Below are the change in volume per atom and distance to the site's neighbours of 14 point defects in crystals that contain nitrogen. All values were calculated with PBE in VASP.

```
crystal      crystal structure                                             defect  change in volume (%)  mean distance to neighbours (Å)
ScAl3N4                  Pm-3m                                              25% O                  4.56                            2.141
TaNbN2                    Pmm2      25% Sb, −1% biaxial strain in the (010) plane                  1.48                            2.353
Ta3NbN4O4                   Cm                                            8.33% C                  0.60                            2.001
ScAlN2                      Cm                         Ge-doped, cell of 36 atoms                 -0.53                            1.867
TiNb3N4                  P-6m2                                              25% C                  1.49                            2.232
In3AsN2                 P6_3mc                                             25% Si                 -0.79                            2.629
TaNbVN3                   P3m1                                            16.7% O                  1.11                            2.239
Ge3Sn3N8                   P-6                                           6.25% Si                  5.20                            2.376
Nb4C3N                   P-6m2                                            8.33% W                 -0.87                            2.228
YInN2                   P4/nmm                         Si-doped, cell of 32 atoms                  0.19                            2.212
NbN                  NiAs type                         Mo-doped, cell of 36 atoms                 -0.32                            2.188
Ti12AlIn3N4              Im-3m                                            12.5% C                  0.39                            2.108
AlGaPN                    P3m1  12.5% O, +0.8% biaxial strain in the (0001) plane                 -0.09                            2.167
Sc2InN3                  P-3m1                         Ti-doped, cell of 36 atoms                 -1.01                            2.173
```

No clear connection between the change in volume per atom and the distance to the site's neighbours can be seen in this table. The distance to the site's neighbours ranges from 1.867 Å for Ge-doped ScAlN2 to 2.629 Å for In3AsN2 with 25% Si.